Formation energy, mean nearest-neighbour distance and density for a set of crystals that contain rhodium: calculated values

The table below lists the formation energy, mean nearest-neighbour distance and density of 13 crystals that contain rhodium, calculated with PBEsol in VASP 6.6.1. The mean atomic mass is obtained from the composition and does not depend on the calculations.

| crystal | formation energy (eV/atom) | mean atomic mass (u) | mean nearest-neighbour distance (Å) | density (g/cm³) |
|---|---|---|---|---|
| Rb2LiRhCl6 (P-3m1) | -1.51 | 49 | 2.564 | 3.30 |
| CaRhO3 (Cmcm) | -1.83 | 38 | 2.050 | 5.79 |
| Al8Ni5Cu2Rh (Cmmm) | -0.61 | 46 | 2.497 | 6.28 |
| Al6Co5Rh (P4/mmm) | -0.70 | 47 | 2.459 | 6.68 |
| RhSbS (P2_13) | -0.65 | 86 | 2.453 | 7.87 |
| MnCrCoRh (P4/mmm) | 0.11 | 67 | 2.508 | 9.11 |
| AlGaRh2 (Heusler) | -0.90 | 76 | 2.582 | 9.47 |
| NaLi2Lu3Rh3Sb3 (Imm2) | -0.74 | 103 | 2.803 | 9.73 |
| V3Rh5 (Amm2) | -0.38 | 83 | 2.608 | 10.48 |
| Co2AgRh (P3m1) | 0.20 | 82 | 2.487 | 10.58 |
| Ni2RhRu (P3m1) | 0.10 | 80 | 2.488 | 11.03 |
| CoRh (P2/m) | 0.08 | 81 | 2.522 | 11.09 |
| Pt5Rh3 (I4/mmm) | -0.01 | 161 | 2.732 | 18.46 |

Of the crystals in the table, Co2AgRh has the highest formation energy at 0.20 eV/atom, and CaRhO3 the lowest at -1.83 eV/atom. In general, the density is higher where the formation energy is higher, with some exceptions. One departure from the trend concerns Al8Ni5Cu2Rh and AlGaRh2. With a formation energy of -0.61 eV/atom, Al8Ni5Cu2Rh lies above AlGaRh2 at -0.90 eV/atom, but its density, 6.28 g/cm³, is lower than that of AlGaRh2, 9.47 g/cm³. Another exception is found for MnCrCoRh and V3Rh5. Although MnCrCoRh has the higher formation energy, at 0.11 eV/atom against -0.38 eV/atom, its density of 9.11 g/cm³ is lower than the 10.48 g/cm³ obtained for V3Rh5. For the 4 crystals that contain cobalt, the formation energy averages -0.08 eV/atom. The corresponding figure for the other crystals is -0.73 eV/atom.